Crystals that contain manganese: calculated maximum atomic spin moments

The maximum atomic spin moments of 6 crystals that contain manganese were obtained from r2SCAN calculations performed with VASP 6.6.1 and are collected in the table. Structural relaxation had been performed with PBE+U before the calculations reported here. The mean atomic mass is not a result of the calculations but follows directly from the chemical formula.

```
crystal              max. spin moment of an atom (μB)  mean atomic mass (u)
Na6Mn2FeO6 (C2/c)                                4.36                 26.64
Ca5Mn4CO13 (Pm)                                  3.72                 27.83
Mn3FeSi2O8 (P2_1)                                4.56                 28.92
Mn3Ni3O8 (R-3m)                                  4.13                 33.49
Mn7PbO12 (Im-3)                                  3.88                 39.19
Li3Mn5Tl4O12 (C2/m)                              4.45                 54.38
```

The maximum atomic spin moment ranges from 3.72 μB for Ca5Mn4CO13 to 4.56 μB for Mn3FeSi2O8. The mean atomic mass and the maximum atomic spin moment appear to be unrelated within this set.